None of the numbers in this table were measured. They are the density of states near the Fermi level and formation energy of 6 crystals that contain silicon, computed with PBEsol in Quantum ESPRESSO. Only the mean atomic mass does not come from the calculations, since it is determined by the formula.

\begin{tabular}{lrrrr}
\hline
crystal & structure & DOS within 0.2 eV of the Fermi level (states/eV per atom) & mean atomic mass (u) & formation energy (eV/atom) \\
\hline
Fe2SiP & Pmc2\_1 & 0.685 & 43 & -0.62 \\
Ni2Si & P-62m & 0.398 & 48 & -0.61 \\
CoNiSi2 & P4/mmm & 0.517 & 43 & -0.44 \\
W2MoSi5Ge & I4mm & 0.100 & 75 & -0.43 \\
Cr3Mo3Si2 & R32 & 0.640 & 63 & -0.33 \\
Si5Pb3 & P3m1 & 0.268 & 95 & 0.31 \\
\hline
\end{tabular}

No crystal here exceeds Si5Pb3 in formation energy, which reaches 0.31 eV/atom, and none falls below Fe2SiP, at -0.62 eV/atom. Crystals with a higher formation energy tend to have a higher mean atomic mass as well. Compare CoNiSi2 and Ni2Si: the formation energy is higher for CoNiSi2 (-0.44 eV/atom, against -0.61 eV/atom), while the mean atomic mass is lower (43 u, against 48 u).